Density, mean nearest-neighbour distance and density of states near the Fermi level of crystals of space group Cmm2 that contain molybdenum: calculated values

Calculations with r2SCAN in VASP 6.6.1 gave the density, mean nearest-neighbour distance and density of states near the Fermi level shown below for 7 crystals of space group Cmm2 that contain molybdenum.

| crystal | density (g/cm³) | mean nearest-neighbour distance (Å) | DOS within 0.2 eV of the Fermi level (states/eV per atom) |
|---|---|---|---|
| Zr2V3W4Mo | 12.1 | 2.620 | 0.94 |
| TiTaNbMo3 | 10.3 | 2.723 | 0.92 |
| TiTa3Mo4 | 12.2 | 2.709 | 0.89 |
| Mo3Ge2PbC2 | 7.4 | 2.213 | 0.63 |
| WMo | 14.7 | 2.737 | 0.50 |
| TaNbWMo3 | 12.6 | 2.745 | 0.49 |
| NbW2Mo3 | 12.9 | 2.728 | 0.46 |

Most crystals with a higher density also show a larger mean nearest-neighbour distance. One exception is Zr2V3W4Mo against TiTaNbMo3: Zr2V3W4Mo has the higher density (12.1 g/cm³ against 10.3 g/cm³), yet its mean nearest-neighbour distance is smaller (2.620 Å against 2.723 Å). Of all entries, TaNbWMo3 has the largest mean nearest-neighbour distance (2.745 Å). The smallest belongs to Mo3Ge2PbC2 (2.213 Å).